This file holds mean nearest-neighbour distance and shear modulus for 12 crystals that contain ruthenium. The values come from MACE-MPA-0 calculations run in MACE.

```
crystal,mean nearest-neighbour distance (Å),shear modulus (GPa)
Co2RhRu (P4/mmm),2.5944,124
Ru3Ge (P6_3/mmc),2.6712,59
Li4Ru3MoP4 (Amm2),2.4161,31
IrRu7 (P-6m2),2.6577,213
CoNiIr2Ru4 (Pmmn),2.6514,179
ThRu2 (cubic Laves),2.8730,13
NbRu (P4/mmm),2.7638,58
BaSrRu2O6 (P4/mmm),2.1641,59
Ni2Pd2PtRuSi3 (Amm2),2.3699,66
Zr3HfRu2N6 (P-3m1),2.2267,96
Ca2RuH6 (Fm-3m),1.9055,40
IrRuSe4 (P2_1/c),2.4916,102
```

Among these crystals, the mean nearest-neighbour distance of ThRu2 is largest, at 2.8730 Å. The mean nearest-neighbour distance of Ca2RuH6 is smallest, at 1.9055 Å. In this table, the mean nearest-neighbour distance says little about the shear modulus. Ru3Ge and CoNiIr2Ru4 have nearly the same mean nearest-neighbour distance (2.6712 Å and 2.6514 Å). Their shear modulus differs clearly: 59 GPa against 179 GPa.